The following table gives calculated values for the formation energy, mean nearest-neighbour distance and density of 16 crystals that contain iridium. All values come from PET-OMat-S calculations performed in UPET.

| crystal | structure | formation energy (eV/atom) | mean nearest-neighbour distance (Å) | density (g/cm³) |
|---|---|---|---|---|
| PtIr | CsCl type | 0.375 | 2.713 | 20.910 |
| Ni2AgIr3 | P3m1 | 0.179 | 2.589 | 15.878 |
| Co3Ir4Ru | P2 | 0.053 | 2.623 | 16.479 |
| Cu5Ir | C2/m | 0.051 | 2.554 | 11.379 |
| CoIrRu | Imm2 | 0.033 | 2.608 | 15.004 |
| IrRe3 | I4/mmm | -0.082 | 2.757 | 20.959 |
| Mn2CoIrGe2 | P-6m2 | -0.191 | 2.472 | 10.336 |
| Ta3AlCo6Ir2 | Cm | -0.254 | 2.439 | 13.498 |
| LaIr5 | P6/mmm | -0.281 | 2.736 | 16.835 |
| TaIrRuGe | P4mm | -0.336 | 2.642 | 15.041 |
| BaNbIr6Si4 | P6/mmm | -0.432 | 2.556 | 12.391 |
| LaMnFeIr2As12 | P-1 | -0.462 | 2.432 | 8.254 |
| Ir2SiGe | P2_1/m | -0.506 | 2.447 | 13.148 |
| Pd7IrSi6Ge2 | Pm | -0.522 | 2.456 | 8.441 |
| Al4NiPtIrRu | Pmmm | -0.838 | 2.563 | 10.115 |
| CeIr2Si2 | I4/mmm | -1.045 | 2.570 | 11.311 |

A higher formation energy is usually accompanied by a higher density in this table. An exception is Cu5Ir compared with LaIr5. Its formation energy is higher: 0.051 eV/atom versus -0.281 eV/atom. Its density is lower: 11.379 g/cm³ versus 16.835 g/cm³. Among the crystals in the table, PtIr has the highest formation energy, at 0.375 eV/atom, while CeIr2Si2 has the lowest, at -1.045 eV/atom.